Values of work function and density of states near the Fermi level for a set of films with (11-20) faces

All values in the table come from PBE calculations in GPAW, and they cover the work function and density of states near the Fermi level of 9 films with (11-20) faces. These calculations start from structures that had already been relaxed with PBEsol.

```json
[
  {"crystal": "Al2GaCo2(11-20)", "crystal structure": "P3m1", "film": "4.0 Å", "work function (eV)": 4.27, "DOS within 0.2 eV of the Fermi level (states/eV per atom)": 1.08},
  {"crystal": "TaNbN2(11-20)", "crystal structure": "P-6m2", "film": "5.9 Å", "work function (eV)": 3.94, "DOS within 0.2 eV of the Fermi level (states/eV per atom)": 0.63},
  {"crystal": "SnTeSe(11-20)", "crystal structure": "P3m1", "film": "4.1 Å", "work function (eV)": 4.48, "DOS within 0.2 eV of the Fermi level (states/eV per atom)": 0.69},
  {"crystal": "AlAg(11-20)", "crystal structure": "R-3m", "film": "7.3 Å", "work function (eV)": 4.37, "DOS within 0.2 eV of the Fermi level (states/eV per atom)": 0.34},
  {"crystal": "AuPd(11-20)", "crystal structure": "R-3m", "film": "7.1 Å", "work function (eV)": 4.89, "DOS within 0.2 eV of the Fermi level (states/eV per atom)": 0.67},
  {"crystal": "NbGaC2(11-20)", "crystal structure": "P-3m1", "film": "5.3 Å", "work function (eV)": 4.54, "DOS within 0.2 eV of the Fermi level (states/eV per atom)": 0.25},
  {"crystal": "FeNi(11-20)", "crystal structure": "WC type", "film": "7.4 Å", "work function (eV)": 4.26, "DOS within 0.2 eV of the Fermi level (states/eV per atom)": 1.04},
  {"crystal": "Au5Pd3Pt2(11-20)", "crystal structure": "–", "film": "7 Å, Pt at the surface", "work function (eV)": 5.07, "DOS within 0.2 eV of the Fermi level (states/eV per atom)": 0.90},
  {"crystal": "Ca2N(11-20)", "crystal structure": "–", "film": "9 Å, Ca at the surface", "work function (eV)": 2.34, "DOS within 0.2 eV of the Fermi level (states/eV per atom)": 0.34}
]
```

Of all the crystals here, Au5Pd3Pt2(11-20) has the largest work function (5.07 eV) and Ca2N(11-20) the smallest (2.34 eV). For these crystals, the density of states near the Fermi level does not follow the work function in any obvious way. With 4.48 eV for SnTeSe(11-20) and 4.54 eV for NbGaC2(11-20), the work function is close, but the density of states near the Fermi level comes out at 0.69 states/eV per atom and 0.25 states/eV per atom respectively.